Each row is one of 10 crystals that contain lead, with its calculated Debye temperature, Poisson's ratio and formation energy. The method was PET-MAD-S 1.6, and the program was UPET.

| crystal | elastic Debye temperature (K) | Poisson's ratio | formation energy (eV/atom) |
|---|---|---|---|
| SiPbC2 (I-42d) | 497.46 | 0.232 | 0.633 |
| Si2Ge3Pb (Imm2) | 291.74 | 0.263 | 0.121 |
| Cd4PbS5 (I4/mmm) | 272.82 | 0.296 | −0.707 |
| MgPbSeS (R3m) | 269.85 | 0.262 | −1.093 |
| CuPbPF (P4/mmm) | 253.17 | 0.304 | −0.667 |
| SiGe4Sn2Pb (Pm) | 246.53 | 0.269 | 0.145 |
| CaAl4PbSe8 (P422) | 238.23 | 0.268 | −1.172 |
| CsPbF3 (cubic perovskite) | 199.79 | 0.329 | −2.724 |
| Pb2BrClF2 (P4mm) | 191.58 | 0.317 | −1.997 |
| SrTl2PbI6 (C2/m) | 102.41 | 0.318 | −1.283 |

- No crystal in the table exceeds SiPbC2 in formation energy, at 0.633 eV/atom. None falls below CsPbF3, at −2.724 eV/atom.
- Formation energy and Debye temperature go together, as a rule. A higher formation energy mostly comes with a higher Debye temperature.
- Compare SiGe4Sn2Pb with Cd4PbS5. The formation energy is 0.145 eV/atom for SiGe4Sn2Pb and −0.707 eV/atom for Cd4PbS5. The Debye temperature is 246.53 K and 272.82 K. So SiGe4Sn2Pb has the higher formation energy and yet the lower Debye temperature.
- SrTl2PbI6 and CsPbF3 are another exception. SrTl2PbI6 has the higher formation energy, −1.283 eV/atom against −2.724 eV/atom. Yet its Debye temperature is lower, 102.41 K against 199.79 K.
- Split the table. The 3 crystals that contain silicon average 0.300 eV/atom in formation energy, the remaining ones −1.378 eV/atom.